Selenium-doped crystals that contain tellurium: distance to the site's neighbours, gap between filled and empty levels and change in volume per atom

The table below lists the distance to the site's neighbours, gap between filled and empty levels and change in volume per atom of 10 selenium-doped crystals that contain tellurium, which we calculate with r2SCAN in VASP.

| crystal | crystal structure | defect | mean distance to neighbours (Å) | gap between filled and empty levels (eV) | change in volume (%) |
|---|---|---|---|---|---|
| Li2ZrTeO6 | R3 | Se-doped, cell of 40 atoms | 1.8184 | 2.74 | -1.87 |
| Zn3CdTeS3 | P3m1 | Se-doped, cell of 32 atoms | 2.4500 | 0.90 | -1.56 |
| GaCuTe2 | I-42d | Se-doped, cell of 32 atoms | 2.4686 | 0.67 | -1.30 |
| ZnTe | zinc blende | Se-doped, cell of 32 atoms | 2.4951 | 1.74 | -1.49 |
| VAg3Te4 | P-43m | Se-doped, cell of 32 atoms | 2.5451 | 0.61 | -0.82 |
| TiRuTe | half-Heusler | Se-doped, cell of 24 atoms | 2.5949 | 1.01 | -1.28 |
| GeSnTeS | R3m | Se-doped, cell of 28 atoms | 2.6237 | 0.58 | -0.95 |
| Cs2TeI6 | Fm-3m | Se-doped, cell of 36 atoms | 2.8324 | 1.39 | -1.40 |
| Sn2Sb2Te5 | Cm | Se-doped, cell of 36 atoms | 3.0431 | 0.00 | -0.67 |
| PbTe | rock salt | Se-doped, cell of 32 atoms | 3.1738 | 0.87 | -0.95 |

Where the distance to the site's neighbours is larger, the change in volume per atom is mostly larger too. Compared with Se-doped VAg3Te4, Se-doped Cs2TeI6 has a larger distance to the site's neighbours, 2.8324 Å against 2.5451 Å, but a change in volume per atom that is smaller, -1.40 % against -0.82 %. Se-doped PbTe has the largest distance to the site's neighbours in the table, 3.1738 Å, and Se-doped Li2ZrTeO6 has the smallest, 1.8184 Å.